This table gives calculated values of the elastic constant C13, elastic constant C44, elastic constant C12 and elastic constant C33 for 11 crystals of space group P6/mmm. All calculations were carried out with PET-MAD-S 1.6 in UPET.

| crystal | C13 (GPa) | C44 (GPa) | C12 (GPa) | C33 (GPa) |
|---|---|---|---|---|
| VB2 | 55.70 | 215.63 | 106.0 | 517.37 |
| Nb4Al3 | 67.54 | 106.55 | 92.4 | 337.01 |
| La2Al3Ga3Pt4 | 67.75 | 46.10 | 69.0 | 232.91 |
| Sc2Nb2Al3 | 60.21 | 67.20 | 45.7 | 207.49 |
| Sc2Hf2Al3 | 41.60 | 59.10 | 33.8 | 137.57 |
| Li2Ag | 13.75 | 9.91 | 22.2 | 117.38 |
| YGa2 | 49.61 | 49.80 | 52.5 | 80.47 |
| ThZn2 | 50.59 | 34.79 | 41.0 | 70.90 |
| YPb2 | 38.01 | 10.66 | 68.4 | 70.28 |
| BaSb2 | 10.59 | 9.71 | 52.3 | 51.02 |
| SrIn2 | 21.38 | 25.35 | 18.9 | 30.68 |

On the whole, the elastic constant C44 is higher where the elastic constant C33 is higher. The trend does not hold everywhere. Compare La2Al3Ga3Pt4 and Sc2Hf2Al3, with an elastic constant C33 of 232.91 GPa and 137.57 GPa respectively. Although La2Al3Ga3Pt4 has the higher elastic constant C33, its elastic constant C44 of 46.10 GPa is lower than the 59.10 GPa found for Sc2Hf2Al3.